Results for crystals that contain nitrogen: mean nearest-neighbour distance, density and minimum direct gap

This table collects the mean nearest-neighbour distance, density and minimum direct gap of 8 crystals that contain nitrogen. Each value was calculated in VASP 6.6.1 with r2SCAN+D3(BJ).

```
crystal     structure  mean nearest-neighbour distance (Å)  density (g/cm³)  minimum direct gap (eV)
AlGaB2N4           Cm                                1.664            4.393                      4.5
LiC2N3           Cmcm                                1.359            1.867                      4.5
H6C6Br3N       P2_1/m                                1.299            2.512                      3.7
MgGeN2           R-3m                                2.067            5.590                      3.6
ScB6N7           Fmm2                                1.474            2.663                      2.9
GaN       zinc blende                                1.946            6.131                      2.2
AlB3PN3          Pmm2                                1.542            2.418                      1.9
MgZnBrN           R3m                                2.277            5.171                      1.8
```

The largest mean nearest-neighbour distance in the table belongs to MgZnBrN (2.277 Å), the smallest to H6C6Br3N (1.299 Å). A crystal with a larger mean nearest-neighbour distance usually also has a higher density, with some exceptions. MgZnBrN and GaN run against this tendency. MgZnBrN has the larger mean nearest-neighbour distance of the two (2.277 Å and 1.946 Å), while its density is lower (5.171 g/cm³ and 6.131 g/cm³).